Listed below are 17 crystals that contain nickel with their transverse speed of sound, Young's modulus, Poisson's ratio and elastic constant C33. All values were calculated with PBEsol, using Quantum ESPRESSO.

| crystal | transverse speed of sound (km/s) | Young's modulus (GPa) | Poisson's ratio | C33 (GPa) |
|---|---|---|---|---|
| NiSe (rock salt) | 2.236 | 106 | 0.365 | 161 |
| CaNi2As2 (I4/mmm) | 2.619 | 114 | 0.309 | 157 |
| ScNi (CsCl type) | 2.986 | 133 | 0.316 | 190 |
| NiAs (NiAs type) | 2.567 | 142 | 0.349 | 242 |
| NiS (rock salt) | 3.026 | 147 | 0.343 | 204 |
| Al3NiCu2 (P-3m1) | 3.236 | 164 | 0.316 | 303 |
| Sc3Al3Ga2Ni (P-62m) | 4.166 | 190 | 0.197 | 178 |
| Al2NiRh (P4/mmm) | 3.444 | 222 | 0.306 | 245 |
| NiCu (R-3m) | 2.991 | 223 | 0.319 | 367 |
| ZrNi2Si2 (I4/mmm) | 3.673 | 229 | 0.295 | 296 |
| HfNiRuSi2 (I-4m2) | 3.205 | 247 | 0.297 | 350 |
| Al2NiRu (P4/mmm) | 3.925 | 276 | 0.262 | 338 |
| NiRh3 (P-6m2) | 2.991 | 281 | 0.330 | 454 |
| Al3NiIrRu (P4mm) | 3.573 | 302 | 0.261 | 369 |
| NbNi2Rh (P4/mmm) | 3.446 | 313 | 0.290 | 359 |
| NiRu (P4/mmm) | 3.467 | 348 | 0.299 | 376 |
| NiRu3 (P-6m2) | 3.707 | 414 | 0.276 | 565 |

A higher transverse speed of sound tends to go with a lower Poisson's ratio, though not in every case. NiS goes against this. Its transverse speed of sound is higher than that of CaNi2As2 (3.026 km/s against 2.619 km/s), yet its Poisson's ratio is higher (0.343 against 0.309). Al2NiRh is another exception. It has the higher transverse speed of sound (3.444 km/s against 3.205 km/s for HfNiRuSi2), yet its Poisson's ratio is higher, at 0.306 against 0.297. The Poisson's ratio ranges from 0.197 for Sc3Al3Ga2Ni to 0.365 for NiSe. Mean Poisson's ratio: 0.268 for the 5 crystals that contain aluminium, 0.316 for the rest.